## Calculated effective electron mass and minimum direct gap in crystals of space group P-3m1

Calculations with LDA in FLEUR MaX-R8.1 gave effective electron mass and minimum direct gap for 6 crystals of space group P-3m1. The table collects the results. These calculations start from structures relaxed with rev-vdW-DF2. Unlike the other columns, the mean atomic mass follows directly from the formula.

| crystal | electron mass (mₑ) | minimum direct gap (eV) | mean atomic mass (u) |
|---|---|---|---|
| CdGe2Cl6 | 0.458 | 2.575 | 52 |
| Sc2Ge2S5 | 0.351 | 0.860 | 44 |
| Sc2Ge2Te5 | 0.491 | 0.800 | 97 |
| Sc2Ge2Se5 | 0.223 | 0.713 | 70 |
| Sc2GeSb2Se7 | 0.263 | 0.416 | 80 |
| Ge2Sb2S5 | 0.204 | 0.313 | 61 |

Crystals with a larger effective electron mass mostly have a larger minimum direct gap as well. The rule has exceptions. The tendency fails for Sc2Ge2Te5 and CdGe2Cl6. The effective electron mass is 0.491 mₑ for Sc2Ge2Te5 and 0.458 mₑ for CdGe2Cl6. The minimum direct gap is 0.800 eV for Sc2Ge2Te5 and 2.575 eV for CdGe2Cl6, so that of Sc2Ge2Te5 is smaller. Along Sc2Ge2S5 0.860 eV, Sc2Ge2Se5 0.713 eV, Sc2Ge2Te5 0.800 eV, one element moves down its group. The minimum direct gap goes up at some steps and down at others. At 2.575 eV, CdGe2Cl6 has the largest minimum direct gap in the table. At the other end stands Ge2Sb2S5, with 0.313 eV.